The table holds calculated mean nearest-neighbour distance, density and formation energy. It covers 8 crystals that contain sulfur. The calculations used MACE-MPA-0 in MACE 0.3.16.

| crystal | structure | mean nearest-neighbour distance (Å) | density (g/cm³) | formation energy (eV/atom) |
|---|---|---|---|---|
| Ge2Sn4Se3S3 | P2/m | 2.882 | 5.3 | -0.3350 |
| Sn3TeSeS | Cm | 2.928 | 5.8 | -0.3747 |
| Cd3PbS4 | Pm-3m | 2.816 | 6.3 | -0.4757 |
| Cd4Se3S | Cm | 2.643 | 5.1 | -0.6382 |
| Ti2GaSeS2 | C2 | 2.483 | 5.1 | -0.7892 |
| TiS | zinc blende | 2.346 | 3.3 | -0.9539 |
| Ba2MnSiS6 | P-3m1 | 2.538 | 4.0 | -1.1700 |
| CaTiS3 | I4/mcm | 2.509 | 3.0 | -1.4684 |

Of all entries, Cd3PbS4 has the highest density: 6.3 g/cm³. At the other end is CaTiS3, with 3.0 g/cm³. There is a positive tendency. Where the formation energy is higher, the density is mostly higher too. Compare Ge2Sn4Se3S3 and Cd3PbS4. The formation energy of Ge2Sn4Se3S3 is higher: -0.3350 eV/atom against -0.4757 eV/atom. But its density is lower: 5.3 g/cm³ against 6.3 g/cm³. For the 3 crystals that contain titanium, the density averages 3.8 g/cm³. The remaining crystals average 5.3 g/cm³.